**Debye temperature, shear modulus, elastic constant C12 and longitudinal speed of sound of crystals of two elements**

Calculated with SevenNet-0 in SevenNet 0.13.0, the Debye temperature, shear modulus, elastic constant C12 and longitudinal speed of sound of 11 crystals of two elements are listed here.

\begin{tabular}{lrrrr}
\hline
crystal & elastic Debye temperature (K) & shear modulus (GPa) & C12 (GPa) & longitudinal speed of sound (km/s) \\
\hline
LaY (P3m1) & 96 & 5 & 27.3 & 2.58 \\
PbBi (P4/mmm) & 74 & 5 & 39.1 & 2.20 \\
BaZn (CsCl type) & 134 & 8 & 13.1 & 2.44 \\
CaCl2 (fluorite) & 237 & 10 & 12.8 & 4.64 \\
RhTe (NiAs type) & 195 & 23 & 110.7 & 4.03 \\
InP (zinc blende) & 290 & 31 & 40.2 & 4.67 \\
TaFe2 (cubic Laves) & 280 & 48 & 127.7 & 4.23 \\
NiPd (WC type) & 307 & 48 & 136.6 & 4.73 \\
Co2Rh (CdI2 type) & 379 & 68 & 162.7 & 5.47 \\
MoN (WC type) & 524 & 103 & 278.6 & 7.23 \\
MoC (WC type) & 608 & 136 & 258.9 & 7.91 \\
\hline
\end{tabular}

A higher Debye temperature tends to go with a higher longitudinal speed of sound, though not without exceptions. The tendency fails for BaZn and LaY: Debye temperature 134 K against 96 K, longitudinal speed of sound 2.44 km/s against 2.58 km/s. The crystal with the higher Debye temperature, BaZn, has the lower longitudinal speed of sound. Debye temperature ranges from 74 K for PbBi to 608 K for MoC.